### Mean nearest-neighbour distance and density of crystals of space group Amm2

Here we look at 7 crystals of space group Amm2. For each of them the table gives the mean nearest-neighbour distance and density, calculated with r2SCAN in the unnamed code.

| crystal | mean nearest-neighbour distance (Å) | density (g/cm³) |
|---|---|---|
| Zr2HfNbO8 | 2.05 | 7.265 |
| TaNbVN3 | 2.16 | 10.043 |
| Hf2Co4SiGe3 | 2.37 | 10.028 |
| Ga3AlAs4 | 2.45 | 4.881 |
| Al3InAs4 | 2.48 | 4.255 |
| In4SbAs2P | 2.63 | 5.369 |
| Ca4Bi2PN | 2.73 | 4.878 |

The mean nearest-neighbour distance ranges from 2.05 Å for Zr2HfNbO8 to 2.73 Å for Ca4Bi2PN. If we compare the density with the mean nearest-neighbour distance, we see a general tendency for a higher density to come with a smaller mean nearest-neighbour distance. TaNbVN3 and Zr2HfNbO8 are one example that goes against this tendency. TaNbVN3 has the higher density (10.043 g/cm³ against 7.265 g/cm³), but its mean nearest-neighbour distance is larger: 2.16 Å against 2.05 Å. Calculations of this kind do not tell us whether all of these crystals can actually be made, and some of them exist only on paper.